**Minimum direct gap and effective electron mass for a set of crystals of four elements**

CP2K was used to compute the minimum direct gap and effective electron mass of 11 crystals of four elements with PBE. The table collects the results. Before these calculations, the structures had been relaxed with r2SCAN. No calculation went into the mean atomic mass. The formula determines it.

```
crystal      structure  minimum direct gap (eV)  electron mass (mₑ)  mean atomic mass (u)
YHf2TaO8           I-4                    4.043               1.891                  62.9
Ca2NbBiO6         Amm2                    3.191               1.107                  47.8
La2Y2Sc2O9        P3m1                    3.001               1.507                  46.0
ZrHfGe2O8         C222                    2.955               0.572                  45.2
LaMgScO4          I4mm                    2.892               0.609                  38.9
Rb2TaNbO6         Pmm2                    2.458               0.547                  54.1
Y2ScAlO6        P4/mmm                    2.420               0.489                  34.6
HfSi2GeO8         Pmmm                    1.799               0.515                  36.3
Cd4Pb2Se3S3       P3m1                    1.312               0.297                  99.8
YScInN3             Pm                    1.291               0.467                  48.5
Mg2ZrHfO6        Fm-3m                    0.730               0.243                  41.4
```

Sort the crystals by minimum direct gap, and the effective electron mass mostly climbs along with it. The tendency does not hold for Ca2NbBiO6 and La2Y2Sc2O9. With 3.191 eV against 3.001 eV, Ca2NbBiO6 has the larger minimum direct gap, but with 1.107 mₑ against 1.507 mₑ, its effective electron mass is smaller.